# A table of band gap and electron affinity for films that contain indium

The band gap and electron affinity in this table came from PBEsol calculations run in the unnamed code, one for each of the 17 films that contain indium.

| crystal | crystal structure | film | band gap (eV) | electron affinity (eV) |
|---|---|---|---|---|
| ScGa2InN4(11-20) | P3m1 | 6.7 Å | 1.5 | 3.57 |
| AlGaIn2As3P(010) | Cm | 4.1 Å | 1.7 | 3.70 |
| In4CdSb4S(11-20) | R3m | 4.5 Å | 1.2 | 3.72 |
| ScInCu2O4(11-20) | P-3m1 | 8.1 Å | 0.5 | 3.85 |
| Ga3In2Sb5(11-20) | R3m | 8.9 Å | 0.6 | 3.98 |
| Ga2In3As5(11-20) | R3m | 8.4 Å | 1.0 | 3.98 |
| Al2GaIn2As5(11-20) | R3m | 8.3 Å | 1.1 | 4.07 |
| In2SbAs(11-20) | R3m | 11.2 Å | 0.6 | 4.13 |
| GaIn2P3(11-20) | P3m1 | 10.1 Å | 1.0 | 4.24 |
| Sc5Al5In10As4N16(010) | – | 8 Å, As at the surface | 1.1 | 4.47 |
| InCuSe2(110) | I-42d | 10.2 Å | 0.5 | 4.48 |
| GaInS2(100) | Pmn2_1 | 9.4 Å | 1.3 | 4.48 |
| ScInO3(11-20) | R3c | 10.8 Å | 2.1 | 4.53 |
| In2S3(10-10) | R-3c | 5.7 Å | 1.9 | 4.57 |
| Ga2InN3(110) | – | 10 Å, In at the surface | 0.2 | 4.57 |
| InTlS2(100) | I4/mcm | 7.7 Å | 1.3 | 4.69 |
| In6PN5(10-10) | P31m | 16.4 Å | 0.3 | 4.76 |

Put side by side, electron affinity and band gap showed no clear relation for these crystals. With almost equal electron affinities (4.53 eV for ScInO3(11-20), 4.57 eV for Ga2InN3(110)), the two still differed clearly in band gap, 2.1 eV against 0.2 eV. Looking down the band gap column, ScInO3(11-20) came out on top with 2.1 eV, while Ga2InN3(110) was at the other end with 0.2 eV.